## Calculated lattice parameter a, shear modulus and Poisson's ratio of crystals of space group F-43m that contain platinum

Below are 10 crystals of space group F-43m that contain platinum. Their lattice parameter a, shear modulus and Poisson's ratio come from PET-OMat-S calculations run in UPET. The mean atomic mass is not a calculated result. It follows directly from the formula.

```json
[
  {"crystal": "LiTiFePt", "a (Å)": 5.973, "shear modulus (GPa)": 40.68, "Poisson's ratio": 0.3203, "mean atomic mass (u)": 76},
  {"crystal": "Li2AlPt", "a (Å)": 6.045, "shear modulus (GPa)": 37.13, "Poisson's ratio": 0.3068, "mean atomic mass (u)": 59},
  {"crystal": "MnGaPtRu", "a (Å)": 6.100, "shear modulus (GPa)": 78.99, "Poisson's ratio": 0.3135, "mean atomic mass (u)": 105},
  {"crystal": "TiCoPtMo", "a (Å)": 6.102, "shear modulus (GPa)": 55.50, "Poisson's ratio": 0.3703, "mean atomic mass (u)": 99},
  {"crystal": "Li2InPt", "a (Å)": 6.380, "shear modulus (GPa)": 20.17, "Poisson's ratio": 0.3705, "mean atomic mass (u)": 81},
  {"crystal": "CuAgPtSn", "a (Å)": 6.453, "shear modulus (GPa)": 14.01, "Poisson's ratio": 0.4443, "mean atomic mass (u)": 121},
  {"crystal": "LiInPtPb", "a (Å)": 6.836, "shear modulus (GPa)": 10.52, "Poisson's ratio": 0.4199, "mean atomic mass (u)": 131},
  {"crystal": "GdAgHgPt", "a (Å)": 6.994, "shear modulus (GPa)": 5.99, "Poisson's ratio": 0.4639, "mean atomic mass (u)": 165},
  {"crystal": "NaInPtPb", "a (Å)": 6.995, "shear modulus (GPa)": 12.98, "Poisson's ratio": 0.4028, "mean atomic mass (u)": 135},
  {"crystal": "GdMgHgPt", "a (Å)": 7.004, "shear modulus (GPa)": 4.36, "Poisson's ratio": 0.4718, "mean atomic mass (u)": 144}
]
```

The highest shear modulus in the set belongs to MnGaPtRu at 78.99 GPa, the lowest to GdMgHgPt at 4.36 GPa. Sorting by Poisson's ratio roughly sorts by shear modulus as well, but in the opposite direction.

This does not hold for TiCoPtMo against Li2AlPt. With 0.3703 its Poisson's ratio is higher than the 0.3068 of Li2AlPt, but its shear modulus is higher: 55.50 GPa compared with 37.13 GPa. With a Poisson's ratio of 0.3703 for TiCoPtMo and 0.3705 for Li2InPt, the two are close in Poisson's ratio. Their shear moduli, 55.50 GPa and 20.17 GPa, are not.